For 11 crystals that contain niobium, the table shows band gaps. These are results of PBE+D2 calculations run in Quantum ESPRESSO. The structures had been relaxed beforehand with PBEsol. The column of mean atomic mass needs no calculation, only the formula.

| crystal | band gap (eV) | mean atomic mass (u) |
|---|---|---|
| NaNbO3 (Cmcm) | 1.86 | 32.78 |
| Nb2O5 (Pmm2) | 1.45 | 37.97 |
| ScNbO4 (P2/c) | 3.58 | 33.64 |
| Nb3MoO6 (R3) | 0.00 | 47.07 |
| Nb6AlAs (Pm-3) | 0.00 | 82.42 |
| TiNbSi4 (Amm2) | 0.00 | 42.19 |
| NbZn3 (Cu3Au type) | 0.00 | 72.26 |
| LiNbO3 (R-3) | 4.01 | 29.57 |
| Nb2O5 (I4/mmm) | 1.07 | 37.97 |
| Nb2O5 (P2/m) | 1.75 | 37.97 |
| Nb2CuRu (P4/mmm) | 0.00 | 87.61 |

Mean band gap: 1.96 eV for the 7 crystals that contain oxygen, 0.00 eV for the rest. On the whole, the mean atomic mass is lower where the band gap is larger. One exception: ScNbO4 has a larger band gap than NaNbO3, 3.58 eV against 1.86 eV, but a higher mean atomic mass, 33.64 u against 32.78 u.